**Table of mean nearest-neighbour distance, formation energy and density for crystals of space group Pmn2_1 that contain silicon**

This table gives the mean nearest-neighbour distance, formation energy and density for 14 crystals of space group Pmn2_1 that contain silicon. The values come from calculations with PBEsol, done in VASP. Unlike the other columns, the mean atomic mass comes from the formula alone.

| crystal | mean atomic mass (u) | mean nearest-neighbour distance (Å) | formation energy (eV/atom) | density (g/cm³) |
|---|---|---|---|---|
| KLaSi2O6 | 33.0 | 1.7755 | −2.6111 | 3.5 |
| ZrTiPt2Si2 | 97.6 | 2.5105 | −1.1480 | 10.6 |
| HfIr2MoSi2 | 119.2 | 2.4806 | −0.8702 | 13.5 |
| ZrTaSi2 | 82.1 | 2.5331 | −0.7469 | 8.5 |
| ZrNiSi2 | 51.5 | 2.4421 | −0.7337 | 6.1 |
| Pt4Si3Ge | 117.2 | 2.4242 | −0.6707 | 12.8 |
| CoNiSi2 | 43.4 | 2.2558 | −0.6247 | 6.2 |
| CoPtSiGe | 88.7 | 2.3445 | −0.5441 | 10.6 |
| Ni4SiGe | 55.9 | 2.3258 | −0.4931 | 8.4 |
| TiNiSiGe | 51.8 | 2.4095 | −0.4887 | 6.4 |
| CoNiSiGe | 54.6 | 2.2817 | −0.4759 | 7.4 |
| CoPdSiGe | 66.5 | 2.3395 | −0.4644 | 8.1 |
| CdCu2SiSe4 | 72.9 | 2.3662 | −0.3644 | 5.5 |
| Si6GeSn4C | 60.7 | 2.3374 | 0.3265 | 4.5 |

Most crystals with a larger mean nearest-neighbour distance also have a higher mean atomic mass. The rule is not strict. ZrNiSi2 does not fit the pattern when set beside CoPdSiGe. Its mean nearest-neighbour distance is larger (2.4421 Å against 2.3395 Å). Its mean atomic mass is lower (51.5 u against 66.5 u).

For ZrNiSi2 and Pt4Si3Ge, the mean nearest-neighbour distance is nearly the same, 2.4421 Å against 2.4242 Å. The mean atomic mass differs clearly, 51.5 u against 117.2 u. The mean nearest-neighbour distance of ZrTaSi2 is 2.5331 Å, the largest in the table. The mean nearest-neighbour distance of KLaSi2O6 is 1.7755 Å, the smallest. Along CoNiSiGe 2.2817 Å, CoPdSiGe 2.3395 Å, CoPtSiGe 2.3445 Å, one element is replaced by the next one down its group. Each step raises the mean nearest-neighbour distance.